Calculations with PET-OMat-S in UPET 0.3.1 were carried out for 20 crystals of three elements. The table gives the resulting formation energy, density and volume per atom.

```
crystal,formation energy (eV/atom),density (g/cm³),volume per atom (Å³)
Na4HgP2 (R-3m),-0.37,3.15,26.7
Si5Sn2C (Pm),0.32,3.92,20.7
Sr2ZnP2 (Ibam),-0.94,3.96,25.4
MgCd3S4 (Pm),-0.84,4.01,25.4
CsGeI3 (R3m),-0.97,4.22,46.2
In2Se2S (Imm2),-0.53,4.61,30.2
ScB4As5 (R3m),-0.03,4.84,15.9
CoPd2Si6 (I4/mmm),-0.30,5.43,15.0
Ga2AsN (R3m),-0.09,5.47,17.3
SiSn3C2 (Cm),0.58,5.61,20.1
BaZn2As2 (I4/mmm),-0.65,5.85,23.7
Cd3Se2S (I4/mmm),-0.48,6.39,22.8
TiMo3C4 (P3m1),0.01,6.60,12.1
ScAuGe (P4_222),-0.34,7.93,21.9
AlCuAg2 (I-4m2),-0.05,8.18,15.5
YTlGe (Cmcm),-0.40,8.27,24.5
Fe2Co5Ni (P4/mmm),0.02,8.72,11.1
TaNb2C3 (I4/mmm),-0.57,9.81,11.4
WMo3N2 (C2/m),-0.24,11.28,12.3
FeNi2Pt (Pmma),-0.15,12.31,12.4
```

As a rule, the crystals whose density is higher are those whose volume per atom is smaller. The tendency is not without exceptions. Not every pair follows the trend, however. YTlGe has a higher density than CoPd2Si6, with 8.27 g/cm³ compared with 5.43 g/cm³, but its volume per atom of 24.5 Å³ is larger than the 15.0 Å³ of CoPd2Si6. In the case of YTlGe and CoPd2Si6, the larger volume per atom of YTlGe is more than compensated by its mean atomic mass of 122.0 u, compared with 48.9 u. As a result, YTlGe is the denser of the two. The density ranges from 3.15 g/cm³ for Na4HgP2 to 12.31 g/cm³ for FeNi2Pt.